Using PBE in VASP 6.6.1, we computed the maximum shift of a host atom and gap between filled and empty levels of 7 hafnium interstitials. The table summarizes what came out.

```
crystal    crystal structure                             defect  max. shift of a host atom (Å)  gap between filled and empty levels (eV)
HfO2                P4_2/nmc  Hf interstitial, cell of 25 atoms                           0.20                                       0.8
ZrHfO4                  P2_1  Hf interstitial, cell of 25 atoms                           0.28                                       0.3
ZrHfGe2O8                I-4  Hf interstitial, cell of 25 atoms                           0.97                                       1.2
HfPtSi                  Pnma  Hf interstitial, cell of 25 atoms                           2.02                                       0.0
HfZnSb2                  R3m  Hf interstitial, cell of 29 atoms                           2.38                                       0.0
ZrHf3O8                P-42m  Hf interstitial, cell of 25 atoms                           2.52                                       1.1
Li2HfF6                P-31m  Hf interstitial, cell of 28 atoms                           3.68                                       0.6
```

No clear trend links gap between filled and empty levels to maximum shift of a host atom in this set of crystals. Group the rows into the 4 crystals that contain oxygen and the rest. The first group has a mean gap between filled and empty levels of 0.8 eV, the second a mean of 0.2 eV.